Calculations with PET-OMat-S, carried out in UPET, give the mean nearest-neighbour distance, formation energy and density of the 10 crystals of space group P6_3/mmc listed below. As for the mean atomic mass, it follows from the formula rather than from the calculations.

| crystal | mean atomic mass (u) | mean nearest-neighbour distance (Å) | formation energy (eV/atom) | density (g/cm³) |
|---|---|---|---|---|
| TiP | 39.4 | 2.4648 | −1.204 | 4.23 |
| CePdAs | 107.2 | 2.7478 | −1.121 | 8.26 |
| Nb2BS | 57.2 | 2.3609 | −0.858 | 6.62 |
| CaCuAs | 59.5 | 2.6560 | −0.808 | 4.90 |
| Hf2InC | 121.0 | 2.4926 | −0.745 | 11.30 |
| Nb2GaC | 66.9 | 2.3592 | −0.552 | 7.52 |
| Co2Si | 48.7 | 2.3135 | −0.370 | 7.55 |
| MnNiGe | 62.1 | 2.4423 | −0.244 | 8.21 |
| HfSi | 103.3 | 2.6326 | −0.150 | 7.14 |
| CuWN2 | 68.8 | 2.1408 | 0.063 | 11.26 |

With 11.30 g/cm³, Hf2InC shows the highest density of the set, whereas TiP, at 4.23 g/cm³, shows the lowest density. In most cases, a crystal with a higher mean atomic mass also has a higher density. HfSi and MnNiGe run against this tendency: the mean atomic mass of HfSi is higher (103.3 u against 62.1 u), yet its density is lower (7.14 g/cm³ against 8.21 g/cm³). The lower density of HfSi compared with MnNiGe, in spite of its heavier atoms, comes from the larger space each atom takes up. With a volume per atom of 24.02 Å³ against 12.56 Å³, the volume term outweighs the mass term. Further, the density of CaCuAs (4.90 g/cm³) is lower than that of Co2Si (7.55 g/cm³), even though CaCuAs has the higher mean atomic mass of the two, with 59.5 u against 48.7 u. Since density is mean atomic mass divided by volume per atom, heavier atoms can be offset by a larger volume. This is what happens for CaCuAs, whose volume per atom is 20.18 Å³ against 10.70 Å³ for Co2Si, which makes CaCuAs the less dense crystal.